Elastic constant C44, shear modulus and elastic constant C33 of crystals of space group P-6m2

This table holds calculated elastic constant C44, shear modulus and elastic constant C33 for 12 crystals of space group P-6m2. The method was EAM, and the program LAMMPS 22 Jul 2025.

| crystal | C44 (GPa) | shear modulus (GPa) | C33 (GPa) |
|---|---|---|---|
| Al3Cu5 | 11 | 12.8 | 152.8 |
| Au2PdPt | 29 | 37.3 | 273.2 |
| CoCuAg2 | 32 | 38.8 | 191.0 |
| Fe3Pd | 35 | 40.6 | 206.7 |
| Co2CuAg | 41 | 44.4 | 230.1 |
| CoNi4Pd5 | 36 | 47.3 | 244.7 |
| Co2AgPd | 42 | 50.6 | 230.9 |
| CoNi2Pd | 44 | 53.7 | 244.9 |
| Co5Pd | 55 | 58.0 | 304.0 |
| Co2NiPd | 56 | 60.7 | 294.1 |
| PdPt5 | 42 | 60.9 | 347.7 |
| FeNi9 | 50 | 67.2 | 246.4 |

Among these crystals the elastic constant C44 is highest for Co2NiPd (56 GPa) and lowest for Al3Cu5 (11 GPa). In general, the shear modulus is higher where the elastic constant C44 is higher. Co5Pd and PdPt5 do not follow the tendency. The elastic constant C44 is 55 GPa for Co5Pd and 42 GPa for PdPt5, so higher for Co5Pd, while the shear modulus of Co5Pd (58.0 GPa) is lower than that of PdPt5 (60.9 GPa).